Crystals that contain germanium: density and density of states near the Fermi level

We calculated the density and density of states near the Fermi level of 8 crystals that contain germanium with PBE+D3, using CP2K, and collected the results in the table below. The mean atomic mass in the table comes straight from the formula, not from the calculations.

```
crystal           density (g/cm³)  mean atomic mass (u)  DOS within 0.2 eV of the Fermi level (states/eV per atom)
CaSiGe (R3m)                3.404                    47                                                       0.20
Si2GeC (R3m)                3.651                    35                                                       0.09
Si2GeC (Cm)                 3.838                    35                                                       0.12
BaSiGe (R3m)                4.674                    79                                                       0.30
Ge2Sn (C2/m)                5.244                    88                                                       0.06
Ge7C (Cm)                   5.248                    65                                                       0.07
Al2GePbI2 (P3m1)            5.568                    98                                                       0.30
Ge2SnPb (P3m1)              6.231                   118                                                       0.10
```

We see no clear link between the mean atomic mass and the density of states near the Fermi level for these crystals. If we take only the 3 crystals that contain carbon, the mean density of states near the Fermi level is 0.09 states/eV per atom. For the rest it is 0.19 states/eV per atom.